Maximum gap near the Fermi level, change in volume per atom and distance to the site's neighbours in nickel-doped crystals

The table holds calculated maximum gap near the Fermi level, change in volume per atom and distance to the site's neighbours. It covers 15 nickel-doped crystals. The calculations used HSE06 in the unnamed plane-wave code.

| crystal | crystal structure | defect | max. gap near the Fermi level (eV) | change in volume (%) | mean distance to neighbours (Å) |
|---|---|---|---|---|---|
| SiN2 | Pa-3 | Ni-doped, cell of 48 atoms | 3.667 | 0.249 | 1.912 |
| BN | wurtzite | Ni-doped, cell of 72 atoms | 3.203 | 2.078 | 1.785 |
| Ga2O3 | C2/m | Ni-doped, cell of 30 atoms | 3.042 | -0.103 | 1.840 |
| AlN | wurtzite | Ni-doped, cell of 72 atoms | 2.833 | 0.181 | 1.932 |
| CuPN2 | I-42d | Ni-doped, cell of 64 atoms | 2.829 | -0.055 | 2.098 |
| GaN | zinc blende | Ni-doped, cell of 32 atoms | 2.345 | -0.233 | 1.937 |
| GeO2 | P4_12_12 | Ni-doped, cell of 24 atoms | 1.656 | 0.200 | 1.773 |
| PbTe | rock salt | Ni-doped, cell of 32 atoms | 1.347 | -1.042 | 3.051 |
| PbS | rock salt | Ni-doped, cell of 32 atoms | 0.966 | -0.340 | 2.944 |
| Cu3AsS4 | Pmn2_1 | Ni-doped, cell of 32 atoms | 0.783 | -1.021 | 2.217 |
| Cu2ZnSnS4 | I-4 | Ni-doped, cell of 32 atoms | 0.722 | -0.752 | 2.295 |
| La3Au3Bi4 | I-43d | Ni-doped, cell of 40 atoms | 0.611 | -0.925 | 2.913 |
| CuInS2 | I-42d | Ni-doped, cell of 40 atoms | 0.558 | -1.993 | 2.264 |
| BaSi2 | Pnma | Ni-doped, cell of 24 atoms | 0.554 | -1.152 | 2.387 |
| Ge | P4_32_12 | Ni-doped, cell of 48 atoms | 0.307 | -0.602 | 2.346 |

The change in volume per atom is largest for Ni-doped BN, 2.078 %, and smallest for Ni-doped CuInS2, -1.993 %. There is a positive tendency. Where the change in volume per atom is larger, the maximum gap near the Fermi level is mostly larger too. Not every pair fits. For Ni-doped Ge the change in volume per atom is -0.602 % and the maximum gap near the Fermi level is 0.307 eV. For Ni-doped PbTe they are -1.042 % and 1.347 eV. The maximum gap near the Fermi level of Ni-doped Ge is smaller, although its change in volume per atom is larger. The tendency also fails for Ni-doped GeO2 compared with Ni-doped Ga2O3. Ni-doped GeO2 has the larger change in volume per atom (0.200 % against -0.103 %). Its maximum gap near the Fermi level is nevertheless smaller (1.656 eV against 3.042 eV). Of the crystals listed, 5 contain nitrogen. Mean change in volume per atom: 0.444 %. Mean for the remainder: -0.773 %.